## Change in volume per atom, density of states near the Fermi level and distance to the site's neighbours of point defects in crystals that contain carbon

For 13 point defects in crystals that contain carbon, the change in volume per atom, density of states near the Fermi level and distance to the site's neighbours were calculated with r2SCAN+D3(BJ) using the unnamed code, and the results are given below.

| crystal | crystal structure | defect | change in volume (%) | DOS within 0.4 eV of the Fermi level (states/eV per atom) | mean distance to neighbours (Å) |
|---|---|---|---|---|---|
| ZrHfC | Pmn2_1 | W-doped, cell of 24 atoms | −1.9 | 0.52 | 2.145 |
| TiTaCN | R3m | Bi-doped, cell of 52 atoms | 2.6 | 0.31 | 2.318 |
| Si2GeC | Pmn2_1 | 25% B | 2.3 | 0.06 | 2.001 |
| ThB2C | R-3m | O-doped, cell of 24 atoms | 1.8 | 0.26 | 1.468 |
| HfTaNbC3 | I4mm | Mo-doped, cell of 30 atoms | −0.4 | 0.29 | 2.264 |
| HfC | rock salt | S-doped, cell of 54 atoms | 1.4 | 0.13 | 2.462 |
| Hf5NbC6 | P-3m1 | W-doped, cell of 48 atoms | −0.4 | 0.19 | 2.230 |
| GaMo2C | P6_3/mmc | Cd-doped, cell of 32 atoms | 1.0 | 0.53 | 2.942 |
| HfTa2C3 | I4/mmm | O-doped, cell of 30 atoms | 0.3 | 0.25 | 2.339 |
| Si4GeC3 | P-43m | Ga-doped, cell of 64 atoms | 0.3 | 0.12 | 2.136 |
| Nb2GaC | P6_3/mmc | Cd-doped, cell of 32 atoms | 1.2 | 0.38 | 3.007 |
| Ta4SiC3 | P6_3/mmc | 16.7% As | 0.2 | 0.32 | 2.633 |
| Ti2GaC | P6_3/mmc | 25% Si | 4.7 | 0.50 | 2.678 |

When the crystals are ordered by change in volume per atom, the values of the distance to the site's neighbours show no clear trend. The change in volume per atom ranges from −1.9 % for W-doped ZrHfC to 4.7 % for Ti2GaC with 25% Si.